The following table summarises calculated volume per atom and formation energy for 8 crystals of space group P3m1, obtained with PBE in VASP. Of the quantities in the table, the mean atomic mass is the one that follows from the formula rather than from a calculation.

\begin{tabular}{lrrr}
\hline
crystal & mean atomic mass (u) & volume per atom (Å³) & formation energy (eV/atom) \\
\hline
HgPbTe2 & 165.75 & 42.426 & -0.18 \\
Al3NiAg & 49.50 & 15.809 & -0.30 \\
Ta2NbVSi2 & 93.65 & 16.893 & 0.02 \\
HfNb3Si2C6 & 48.79 & 13.291 & -0.04 \\
Si5Ge6Pb & 65.28 & 23.559 & 0.12 \\
Zn2CdSeS2 & 64.38 & 23.151 & -0.68 \\
NiCuSn2 & 89.91 & 18.322 & -0.14 \\
Al3PN4 & 20.99 & 10.925 & -0.71 \\
\hline
\end{tabular}

- Sorting the crystals by mean atomic mass reveals a general tendency for the volume per atom to be larger where the mean atomic mass is higher.
- A counterexample is provided by Ta2NbVSi2, whose mean atomic mass of 93.65 u is higher than the 65.28 u of Si5Ge6Pb, while its volume per atom of 16.893 Å³ is smaller than that of Si5Ge6Pb, which is 23.559 Å³.
- At 42.426 Å³, the volume per atom of HgPbTe2 is largest among these crystals, and at 10.925 Å³, that of Al3PN4 is smallest.

Calculations of this kind do not show whether all of these crystals can actually be made, and some of them exist only on paper.